Listed below are 15 crystals that contain indium together with their formation energy and volume per atom. The values come from mBEEF calculations performed in VASP 6.6.1. Unlike the other columns, the mean atomic mass is obtained from the formula rather than from the calculations.

```
crystal      structure  formation energy (eV/atom)  volume per atom (Å³)  mean atomic mass (u)
InCuSe2           R-3m                       -0.23                  20.3                  84.1
ScIn3N4          P-43m                       -0.43                  15.4                  55.7
InAuSe2           R-3m                       -0.14                  21.9                 117.4
In3BN4           P-43m                        0.01                  12.5                  51.4
InAu2           I4/mmm                       -0.21                  18.8                 169.6
Al2In4As5P        P3m1                       -0.42                  26.1                  76.6
AlIn3N4          P-43m                       -0.36                  14.2                  53.4
Al2In4PN5         P3m1                       -0.28                  15.2                  51.2
InAgSe2           R-3m                       -0.33                  22.9                  95.2
In2AgAu2         P-3m1                       -0.27                  20.9                 146.3
Na2InH4ClO4     P4/nmm                       -1.48                  13.2                  22.0
Al2In4Sb5P        P3m1                       -0.22                  31.5                  96.1
In2Au2Sn         P-3m1                       -0.24                  23.3                 148.5
In7Pd3           Im-3m                       -0.48                  21.2                 112.3
InPF6              R-3                       -2.63                  15.1                  32.5
```

A larger volume per atom usually goes with a higher mean atomic mass in this table. One departure concerns Al2In4As5P and InAu2. The volume per atom is 26.1 Å³ for Al2In4As5P and 18.8 Å³ for InAu2, while the mean atomic mass is 76.6 u and 169.6 u respectively, so the mean atomic mass of Al2In4As5P is lower despite the larger volume per atom. The 4 crystals that contain nitrogen have a mean volume per atom of 14.3 Å³, compared with 21.4 Å³ for the others.